## Computed values for crystals that contain zirconium: mean nearest-neighbour distance, density and birefringence

Calculations with PBE in Quantum ESPRESSO 7.5 give the mean nearest-neighbour distance, density and birefringence of the 10 crystals that contain zirconium listed in the table below.

```
crystal           structure  mean nearest-neighbour distance (Å)  density (g/cm³)  birefringence, extraordinary less ordinary index
ZrPtSi         half-Heusler                                2.653             9.08                                            0.0000
PbZrO3     cubic perovskite                                2.266             7.85                                            0.0000
ZrTiPb2O6              P4mm                                2.043             7.54                                           -0.0823
ZrHfO4                I-4m2                                2.079             6.39                                           -0.0320
BaZrO3               I4/mcm                                2.285             6.06                                            0.0066
ZrO2               P4_2/nmc                                2.078             5.91                                           -0.1601
Y2Zr2O7               Fd-3m                                2.144             5.35                                            0.0000
Li2ZrN2               P-3m1                                2.121             4.32                                           -0.6172
CaZrO3     cubic perovskite                                2.238             4.22                                            0.0000
Cs2ZrCl6              Fm-3m                                2.780             3.04                                            0.0000
```

As a broad tendency, the crystals with the larger mean nearest-neighbour distance are also those with the higher birefringence, but the tendency admits exceptions. The tendency does not hold for Li2ZrN2 and ZrTiPb2O6. Here the crystal with the larger mean nearest-neighbour distance, Li2ZrN2 (2.121 Å against 2.043 Å), has the lower birefringence: -0.6172 against -0.0823. Of all the crystals in the table, BaZrO3 has the highest birefringence, 0.0066, and Li2ZrN2 the lowest, -0.6172. Y2Zr2O7 and Li2ZrN2 have nearly the same mean nearest-neighbour distance, 2.144 Å and 2.121 Å, but clearly different birefringence: 0.0000 for Y2Zr2O7 and -0.6172 for Li2ZrN2. It is useful to split the table. The 7 crystals that contain oxygen average -0.0383 in birefringence, while the others average -0.2057.